# The Debye temperature and density of crystals of space group Pm

What follows is a table of 16 crystals of space group Pm with their Debye temperature and density, each value calculated with SevenNet-0 in SevenNet.

```
crystal	elastic Debye temperature (K)	density (g/cm³)
ScBiSb2Te3Se3	102	5.801
InBSbAs	149	5.843
Zn3AlAg3Sn	154	7.567
Mg7HgTe8	173	4.149
Ni3Ag2PdSn2	195	9.803
Si5Ge8Sn6C	221	4.880
Pt2Ru2Si3Ge	246	10.486
AlGa3SbAs3	248	4.814
BaSr2PbHF7	275	5.025
La3In4BiO12	346	7.341
NiPtRu2Si4	348	8.560
CoNi2PtSi4	351	7.820
Al3GaAs2P2	379	3.392
GdY3Ti4O12	468	5.675
HfTiNb2O8	480	6.205
Al5B3N8	913	3.291
```

I looked for a link between the Debye temperature and the density, but within this table there is none that stands out. With a Debye temperature of 246 K, Pt2Ru2Si3Ge is almost level with AlGa3SbAs3 at 248 K, but the density is 10.486 g/cm³ for Pt2Ru2Si3Ge and 4.814 g/cm³ for AlGa3SbAs3.